# Crystals that contain silicon compared by densities of states near the Fermi level

Below are densities of states near the Fermi level of 21 crystals that contain silicon. None of the values is measured. They were computed in SIESTA with LDA. The structures were relaxed beforehand with r2SCAN. Unlike the other columns, the mean atomic mass is taken from the formula.

| crystal | mean atomic mass (u) | DOS within 0.2 eV of the Fermi level (states/eV per atom) |
|---|---|---|
| BSi2Sb (I-42d) | 47 | 0.08 |
| Si3C (Imm2) | 24 | 0.11 |
| Zn3SiO (Imma) | 48 | 0.18 |
| PdPtSi2 (P2_1/m) | 89 | 0.24 |
| ZrHfSiGe (Pm) | 93 | 0.31 |
| NiIrSiGe (Pmc2_1) | 88 | 0.33 |
| Hf2Si (I4/mcm) | 128 | 0.42 |
| NbSiC2 (P6_3mc) | 36 | 0.42 |
| CoNi2Pt3Si3 (P3m1) | 94 | 0.46 |
| Pt4SiGe5 (Imm2) | 117 | 0.47 |
| Ir2Si (P6_3/mmc) | 138 | 0.50 |
| Ti2IrSi2 (P4/mbm) | 69 | 0.54 |
| Ti3WSi2Ge2 (Pmmm) | 66 | 0.59 |
| HfCoPdSi2 (Cmme) | 80 | 0.60 |
| ZrTi2VSi4 (Pmmm) | 44 | 0.61 |
| Ti2PtSi2 (P4/mbm) | 69 | 0.63 |
| IrRuSi2 (P4/mmm) | 87 | 0.65 |
| HfCoRuSi2 (Cmme) | 79 | 0.65 |
| Hf2CoNi3Si4 (Cm) | 70 | 0.69 |
| TiSiN (I-4m2) | 30 | 0.74 |
| V3Si (Pm-3n) | 45 | 1.55 |

At the top of the density of states near the Fermi level range is V3Si, with 1.55 states/eV per atom. At the bottom is BSi2Sb, with 0.08 states/eV per atom. Knowing the mean atomic mass of a crystal here says little about its density of states near the Fermi level.